# Formation energy and band gap for a set of crystals that contain arsenic

For 8 crystals that contain arsenic, the formation energy and band gap were calculated with r2SCAN, using VASP, and are given below. Unlike the other columns, the mean atomic mass followed directly from the chemical formula.

| crystal | formation energy (eV/atom) | band gap (eV) | mean atomic mass (u) |
|---|---|---|---|
| Al2GaAsP2 (Imm2) | −0.63 | 1.8 | 43.4 |
| Al6In2As5N3 (Pm) | −0.58 | 0.0 | 50.5 |
| Sc3Al3Ga2As8 (Cmm2) | −0.71 | 1.0 | 59.7 |
| MgBeGe2As4 (I-4) | −0.27 | 0.9 | 59.8 |
| TaNb5As3P3 (Cm) | −0.93 | 0.0 | 80.3 |
| AlGa7Sb4As4 (Pm) | −0.32 | 0.0 | 81.4 |
| Ga3In3Sb2As2P2 (Pmn2_1) | −0.31 | 0.2 | 84.1 |
| Ba6BiAsN2 (Fm-3m) | −0.98 | 0.2 | 113.6 |

Within this table, no clear connection was found between the formation energy of a crystal and its mean atomic mass. Of the crystals in the table, MgBeGe2As4 had the highest formation energy, at −0.27 eV/atom, and Ba6BiAsN2 the lowest, at −0.98 eV/atom.